# Crystals that contain hafnium compared by minimum direct gap and mean nearest-neighbour distance

Calculations with PBEsol in GPAW give the minimum direct gap and mean nearest-neighbour distance of 11 crystals that contain hafnium, collected in the table below. No calculation was needed for the mean atomic mass, which the formula determines.

```json
[
  {"crystal": "Hf3N4 (C2/m)", "minimum direct gap (eV)": 0.904, "mean atomic mass (u)": 84.5, "mean nearest-neighbour distance (Å)": 2.15},
  {"crystal": "HfPdGe (half-Heusler)", "minimum direct gap (eV)": 1.488, "mean atomic mass (u)": 119.2, "mean nearest-neighbour distance (Å)": 2.63},
  {"crystal": "Zr2HfSn3O9 (Cmmm)", "minimum direct gap (eV)": 1.645, "mean atomic mass (u)": 57.4, "mean nearest-neighbour distance (Å)": 2.15},
  {"crystal": "Cs4HfPbCl12 (R-3m)", "minimum direct gap (eV)": 1.691, "mean atomic mass (u)": 74.6, "mean nearest-neighbour distance (Å)": 2.75},
  {"crystal": "HfTi2Pb3O9 (P4mm)", "minimum direct gap (eV)": 1.961, "mean atomic mass (u)": 69.3, "mean nearest-neighbour distance (Å)": 2.05},
  {"crystal": "HfP2S6 (Fdd2)", "minimum direct gap (eV)": 2.288, "mean atomic mass (u)": 48.1, "mean nearest-neighbour distance (Å)": 2.09},
  {"crystal": "NaHf2BiO6 (P4/mmm)", "minimum direct gap (eV)": 2.511, "mean atomic mass (u)": 68.5, "mean nearest-neighbour distance (Å)": 2.20},
  {"crystal": "HfSiN2O (Cm)", "minimum direct gap (eV)": 3.075, "mean atomic mass (u)": 50.1, "mean nearest-neighbour distance (Å)": 1.78},
  {"crystal": "HfSnO4 (P2_12_12)", "minimum direct gap (eV)": 3.075, "mean atomic mass (u)": 60.2, "mean nearest-neighbour distance (Å)": 2.03},
  {"crystal": "BaCaZrHfO6 (I-4)", "minimum direct gap (eV)": 3.872, "mean atomic mass (u)": 54.3, "mean nearest-neighbour distance (Å)": 2.19},
  {"crystal": "HfSiO4 (P321)", "minimum direct gap (eV)": 4.571, "mean atomic mass (u)": 45.1, "mean nearest-neighbour distance (Å)": 1.76}
]
```

Where the minimum direct gap is larger, the mean atomic mass is mostly lower. The tendency has exceptions, among them HfSnO4 and HfP2S6. Although the minimum direct gap of HfSnO4 is larger, at 3.075 eV against 2.288 eV, its mean atomic mass is higher: 60.2 u against 48.1 u. The 7 crystals that contain oxygen have a mean minimum direct gap of 2.959 eV, the others one of 1.593 eV.